### Calculated change in volume per atom and distance to the site's neighbours of point defects in crystals that contain selenium

Using VASP and rev-vdW-DF2, we calculated the change in volume per atom and distance to the site's neighbours for 19 point defects in crystals that contain selenium, and the table shows the results.

```
crystal      crystal structure                      defect  change in volume (%)  mean distance to neighbours (Å)
GeSnSe2                 Pmn2_1                    12.5% Al                -2.095                             2.51
ZrHf2Se3S3                P3m1  Cl-doped, cell of 36 atoms                -0.122                             2.68
GeSb2Se4                   R3m                    12.5% Ti                -1.303                             2.64
WMoTe2Se2                   Pm                       25% I                 6.356                             2.85
SnSeS                     P3m1                     6.67% P                -0.388                             2.63
Sn2SeS3                   P3m1                    16.7% Bi                 1.646                             2.92
NbMo3Te3Se5               P3m1                      20% As                -1.064                             2.55
BiSbTeSe2                  R3m                    14.3% Ti                -0.331                             2.74
ZrSe2                CdI2 type  La-doped, cell of 27 atoms                 2.562                             2.92
Sb4Te5Se                  C2/m                    12.5% Si                -2.396                             2.93
InSbTe2Se                  R3m                    14.3% Mg                -1.735                             2.90
WMo3Te4Se4               P-6m2                      25% Bi                 2.714                             2.96
GeSn2Se6                 P-3m1  Nb-doped, cell of 36 atoms                -0.234                             2.62
WSe2                  P6_3/mmc                    12.5% Pt                 1.878                             2.58
BiSbTe2Se                   Pm                      25% As                -6.620                             2.99
HgSe                    P3_221   S-doped, cell of 24 atoms                -0.666                             2.45
Sn2Se3S                     Pc                    12.5% Sb                -0.400                             2.75
NbW3SeS7                  P3m1  Cl-doped, cell of 36 atoms                 0.130                             2.52
Sn4SeS7                     Cm                    7.14% As                -1.030                             2.75
```

Of all the crystals here, WMoTe2Se2 with 25% I has the largest change in volume per atom (6.356 %) and BiSbTe2Se with 25% As the smallest (-6.620 %). Knowing the distance to the site's neighbours of a crystal here tells you little about its change in volume per atom. Averaged over the 4 crystals that contain tungsten, the change in volume per atom is 2.769 %. Averaged over all the others, it is -0.945 %.